Point defects in crystals that contain cobalt and their calculated change in volume per atom and distance to the site's neighbours

The following data cover 17 point defects in crystals that contain cobalt. For each crystal they give the change in volume per atom and distance to the site's neighbours, calculated with PET-OMat-S in UPET.

| crystal | crystal structure | defect | change in volume (%) | mean distance to neighbours (Å) |
|---|---|---|---|---|
| CoNi3MoSi7 | R3m | Ge-doped, cell of 36 atoms | 0.74 | 2.4066 |
| Fe5Co4Ni | Cmmm | 20% Mn | 1.23 | 2.4871 |
| CoGe | P2_13 | In-doped, cell of 32 atoms | 1.73 | 2.7492 |
| CoTe | NiAs type | 25% Fe | -0.44 | 2.6072 |
| Co3Si | P6_3/mmc | As-doped, cell of 24 atoms | 0.80 | 2.4949 |
| Co4WMo | F-43m | 25% Mn | 1.48 | 2.3300 |
| CoNi3Si4 | Pm | Pt-doped, cell of 32 atoms | 1.84 | 2.5766 |
| TaCo2 | cubic Laves | Cu-doped, cell of 24 atoms | 0.45 | 2.3961 |
| Co4Si3Ge | R3 | Ga-doped, cell of 32 atoms | -0.04 | 2.5894 |
| Co7Cu3 | Amm2 | 14.3% Ni | -0.06 | 2.5139 |
| Fe8Co3Ni | Pm-3m | As-doped, cell of 24 atoms | 0.15 | 2.3623 |
| Ti3Co2NiSi3 | Amm2 | 16.7% In | 4.81 | 2.6508 |
| ScCoSn | Fmmm | 25% Ni | 0.00 | 2.7275 |
| AlCo | NiAs type | 25% In | 8.18 | 2.7615 |
| CoSi2 | fluorite | 6.25% Cd | 4.55 | 2.4782 |
| MnGaCo2 | Heusler | Fe-doped, cell of 32 atoms | 0.39 | 2.4553 |
| Fe7CoNi6 | P4/mmm | 8.33% Cu | 0.39 | 2.5360 |

AlCo with 25% In shows the largest change in volume per atom in the table, with 8.18 %. CoTe with 25% Fe lies at the other end, with -0.44 %. The table shows no clear relation between the change in volume per atom and the distance to the site's neighbours.